### Point defects in crystals that contain hafnium: maximum shift of a host atom, outward shift of the neighbours and defect formation energy

The table below lists the maximum shift of a host atom, outward shift of the neighbours and defect formation energy of 15 point defects in crystals that contain hafnium, all calculated with PET-OMat-S in UPET 0.3.1.

```
crystal	crystal structure	defect	max. shift of a host atom (Å)	mean outward shift of neighbours (Å)	defect formation energy (eV)
RbHf2AlS5O	Amm2	S vacancy (next to 1 Al), cell of 29 atoms	0.29	-0.2	3.1
Zr2HfS6	P-3m1	Hf vacancy, cell of 35 atoms	1.67	-0.2	2.8
HfTa2Ge6	C222	Ta vacancy, cell of 35 atoms	0.14	-0.1	2.7
HfP	P6_3/mmc	P-on-Hf antisite, cell of 32 atoms	0.09	0.0	6.4
HfCoNiSi2	I-4m2	Ni-on-Co antisite, cell of 25 atoms	0.02	0.0	-0.1
Hf5Nb3N8	P2/m	Nb vacancy (site 1 of 2), cell of 31 atoms	0.07	0.0	0.5
Hf3Sn3N8	R-3m	N vacancy (next to 2 Hf and 2 Sn), cell of 27 atoms	0.20	0.0	1.4
Zr2HfN3	P-3m1	Zr-on-Hf antisite, cell of 24 atoms	0.04	0.0	0.0
HfTaC2	R-3m	Hf vacancy, cell of 27 atoms	0.08	0.1	5.8
ZrHf6TiC2N6	Pm	C vacancy (site 1 of 2), cell of 31 atoms	0.07	0.1	2.0
ZrHf4CN4	R3m	N vacancy (site 1 of 4), cell of 29 atoms	0.08	0.1	3.4
ZrHfTiN3	P3m1	Ti vacancy, cell of 23 atoms	0.09	0.1	2.9
Hf2TiCN2	P3m1	N vacancy (site 1 of 4), cell of 35 atoms	0.17	0.1	3.1
HfSn2Se2S4	–	Se vacancy (next to 3 Sn), sheet, cell of 26 atoms	0.55	0.2	0.8
HfPdBi	I4mm	Bi-on-Hf antisite, cell of 27 atoms	0.33	0.3	0.7
```

The defect formation energy and the maximum shift of a host atom do not seem to be connected in any clear way here. On average, the maximum shift of a host atom is 0.84 Å for the 3 crystals that contain sulfur and 0.12 Å for the rest. All defects here are neutral. Their energies are given for atoms exchanged with the pure elements.